## Crystals that contain carbon: densities of states near the Fermi level

Using FLEUR with PBE, the densities of states near the Fermi level were calculated for 7 crystals that contain carbon. The table below shows what came out. Before these calculations, the crystal structures had been relaxed with r2SCAN. The mean atomic mass is not a result of the calculations. It follows directly from the chemical formula.

| crystal | structure | mean atomic mass (u) | DOS within 0.2 eV of the Fermi level (states/eV per atom) |
|---|---|---|---|
| Ge3C | P-4m2 | 57.5 | 0.1 |
| Hf4TiC2N3 | R3m | 82.8 | 0.3 |
| NbW2CN2 | Pm | 83.4 | 0.3 |
| NbMoCN | Pm | 53.7 | 0.5 |
| GeSnPbC | P3m1 | 102.6 | 0.6 |
| ScZrInC | P-6m2 | 65.8 | 0.6 |
| TaVCN | Pmm2 | 64.5 | 0.7 |

The crystal with the highest density of states near the Fermi level is TaVCN (0.7 states/eV per atom), and the one with the lowest density of states near the Fermi level is Ge3C (0.1 states/eV per atom). The density of states near the Fermi level and the mean atomic mass show no clear connection in these results. These results say nothing about whether each crystal can be made in practice. A few of them exist only on paper.